**Crystals of three elements: calculated degree of spin polarisation near the Fermi level and formation energy**

The following table gives calculated values of degree of spin polarisation near the Fermi level and formation energy for 15 crystals of three elements. The calculations were carried out in GPAW 26.7.0 at the LDA level.

```
crystal	degree of spin polarisation (%)	formation energy (eV/atom)
Al2Co2Ni (P3m1)	53	-0.27
Fe2CO (R-3m)	75	-0.41
MnCdTe2 (P-3m1)	12	0.05
Co3Cu3Sn2 (R3m)	43	0.17
TaMnGe4 (C2/m)	10	-0.11
Co4Ni2Ir (Cm)	30	0.04
Mg2CuO3 (P-3m1)	100	-2.17
CaMnO3 (cubic perovskite)	68	-2.52
Co3Pd3Sn2 (R3m)	57	-0.11
CrCoAs (P4/nmm)	56	-0.15
FeSbO3 (R3m)	69	-1.41
TiTaO4 (P-4m2)	71	-3.11
VNiSi (half-Heusler)	68	-0.38
Co3Ag3Sn2 (R3m)	49	0.24
AlCo6W (P4/mmm)	19	-0.23
```

The calculated degree of spin polarisation near the Fermi level reaches its largest value for Mg2CuO3, namely 100 %, and its smallest for TaMnGe4, namely 10 %. As a rule, though not without exceptions, the crystals with a higher formation energy are those with a lower degree of spin polarisation near the Fermi level.

One pair that departs from this trend is Co3Ag3Sn2 and TaMnGe4. Although the formation energy of Co3Ag3Sn2 is higher (0.24 eV/atom compared with −0.11 eV/atom), its degree of spin polarisation near the Fermi level of 49 % is higher than the 10 % found for TaMnGe4. For the 5 crystals that contain oxygen, the mean degree of spin polarisation near the Fermi level is 77 %, and for all other crystals in the table it is 40 %.